Computed band gap and mean nearest-neighbour distance for a set of crystals of space group R32

The following table holds results for 8 crystals of space group R32, namely their band gap and mean nearest-neighbour distance. These were computed with PBE in the unnamed plane-wave code.

| crystal | band gap (eV) | mean nearest-neighbour distance (Å) |
|---|---|---|
| Zr3W3Bi2 | 0.000 | 2.797 |
| LaAl2BiO6 | 2.689 | 2.028 |
| ScAl2BiO6 | 2.475 | 1.973 |
| Sr3MgSi8 | 0.000 | 2.626 |
| BaLa2TiO6 | 2.299 | 2.113 |
| Sc4Se3O3 | 0.595 | 2.310 |
| YAl2BiO6 | 2.641 | 1.999 |
| Sr3LaSi8 | 0.000 | 2.674 |

In this table, a larger mean nearest-neighbour distance mostly goes along with a smaller band gap. ScAl2BiO6 and LaAl2BiO6 are one counterexample. The mean nearest-neighbour distance of LaAl2BiO6 (2.028 Å) is larger than that of ScAl2BiO6 (1.973 Å), but the band gap of LaAl2BiO6 (2.689 eV) is larger than that of ScAl2BiO6 (2.475 eV).